# Results for crystals of space group R3m: density of states near the Fermi level, Fermi velocity and volume per atom

This table summarises the density of states near the Fermi level, Fermi velocity and volume per atom of 11 crystals of space group R3m. Each value comes from a PBE calculation run in GPAW.

\begin{tabular}{lrrr}
\hline
crystal & DOS within 0.2 eV of the Fermi level (states/eV per atom) & mean Fermi velocity (×10⁵ m/s) & volume per atom (Å³) \\
\hline
HfWCN & 0.3 & 6.37 & 11.2 \\
Ge3Pb & 0.2 & 6.13 & 28.5 \\
CdSnTeSe & 0.2 & 4.85 & 28.0 \\
TiTaC2 & 0.4 & 4.84 & 13.7 \\
MgMnAs2 & 0.3 & 4.48 & 24.3 \\
NbVBC & 0.5 & 3.61 & 10.6 \\
MnCrTe2 & 0.5 & 3.48 & 31.2 \\
TaVSiC & 0.9 & 3.47 & 13.0 \\
CuSbSe2 & 0.4 & 3.31 & 26.9 \\
Hf2GeSn & 0.6 & 2.73 & 22.4 \\
TiMoC & 0.7 & 2.55 & 12.8 \\
\hline
\end{tabular}

The Fermi velocity ranges from 2.55 ×10⁵ m/s for TiMoC to 6.37 ×10⁵ m/s for HfWCN. Sorting the table by density of states near the Fermi level shows the Fermi velocity generally decreasing, with some exceptions. Compare HfWCN with CdSnTeSe: the former has the higher density of states near the Fermi level, at 0.3 states/eV per atom against 0.2 states/eV per atom, but its Fermi velocity of 6.37 ×10⁵ m/s is higher than the 4.85 ×10⁵ m/s of CdSnTeSe. NbVBC and CuSbSe2 provide a further counter-example. The density of states near the Fermi level is higher for NbVBC than for CuSbSe2, at 0.5 states/eV per atom and 0.4 states/eV per atom respectively, whereas the Fermi velocity of NbVBC (3.61 ×10⁵ m/s) is higher than that of CuSbSe2 (3.31 ×10⁵ m/s).